For 10 crystals of space group Pm that contain arsenic, the volume per atom, density and formation energy were calculated with PBE in VASP and collected in the table below. The mean atomic mass was worked out from the formula and was not part of the computed results. Calculations of this kind do not show whether a crystal can be made, and some of the crystals here exist only on paper.

\begin{tabular}{lrrrr}
\hline
crystal & volume per atom (Å³) & density (g/cm³) & formation energy (eV/atom) & mean atomic mass (u) \\
\hline
In3AsPN & 23.47 & 5.477 & 0.0116 & 77 \\
AlGa2InAs2N2 & 18.08 & 5.271 & -0.2157 & 57 \\
AlSb3As2P2 & 24.08 & 5.207 & 0.0109 & 76 \\
AlGa5Sb3As2P & 26.25 & 4.858 & -0.2351 & 77 \\
AlGa2InAs4 & 25.12 & 4.799 & -0.3352 & 73 \\
Cu6SbAsS8 & 19.34 & 4.478 & -0.2087 & 52 \\
Al3Ga3Sb2As4 & 25.80 & 4.469 & -0.2951 & 69 \\
Cu6AsPS8 & 18.17 & 4.248 & -0.2383 & 46 \\
Al12Sb2As9P & 24.32 & 3.621 & -0.4258 & 53 \\
Al5GaAs2P4 & 21.72 & 3.048 & -0.5450 & 40 \\
\hline
\end{tabular}

Where the density was higher, the formation energy was mostly higher too. Not every pair followed it. AlGa5Sb3As2P had a higher density than Cu6SbAsS8 (4.858 g/cm³ against 4.478 g/cm³), but a formation energy of -0.2351 eV/atom, which was lower than the -0.2087 eV/atom of Cu6SbAsS8.

AlGa2InAs4 compared with Cu6AsPS8 is an exception too. Although the density of AlGa2InAs4 is higher (4.799 g/cm³ against 4.248 g/cm³), its formation energy is lower: -0.3352 eV/atom against -0.2383 eV/atom. The mean density was 5.182 g/cm³ for the 3 crystals that contain indium and 4.276 g/cm³ for the rest.